I calculated the volume per atom, density and net spin moment per atom of 12 crystals of space group P-3m1 that contain sulfur with PBE in VASP 6.6.1. The results are in the table.

| crystal | volume per atom (Å³) | density (g/cm³) | net moment per atom (μB) |
|---|---|---|---|
| Gd8Se3SO8 | 18.049 | 7.613 | 2.8 |
| MnCdS2 | 19.326 | 4.972 | 1.2 |
| Nd2SO2 | 18.393 | 6.365 | 1.2 |
| Nd2TeS2 | 28.664 | 5.564 | 1.2 |
| Fe3Se2S | 14.949 | 6.619 | 0.9 |
| CrAuS2 | 17.334 | 7.498 | 0.8 |
| CrCuS2 | 15.157 | 4.921 | 0.7 |
| LiVS2 | 15.832 | 3.199 | 0.5 |
| Ce2TeS2 | 28.759 | 5.450 | 0.4 |
| Cs2BaTiS4 | 30.311 | 3.967 | 0.1 |
| Ba2ZrVS6 | 24.137 | 4.191 | 0.1 |
| Ba2TiVS6 | 22.583 | 4.161 | 0.0 |

As a tendency, a higher density goes with a larger net spin moment per atom. An exception is CrAuS2: its density is higher than that of MnCdS2 (7.498 g/cm³ against 4.972 g/cm³), yet its net spin moment per atom is smaller (0.8 μB against 1.2 μB).

Ba2ZrVS6 is another exception. Its density is higher than that of LiVS2 (4.191 g/cm³ against 3.199 g/cm³), yet its net spin moment per atom is smaller (0.1 μB against 0.5 μB). Gd8Se3SO8 has the largest net spin moment per atom in the table (2.8 μB). The smallest net spin moment per atom belongs to Ba2TiVS6 (0.0 μB).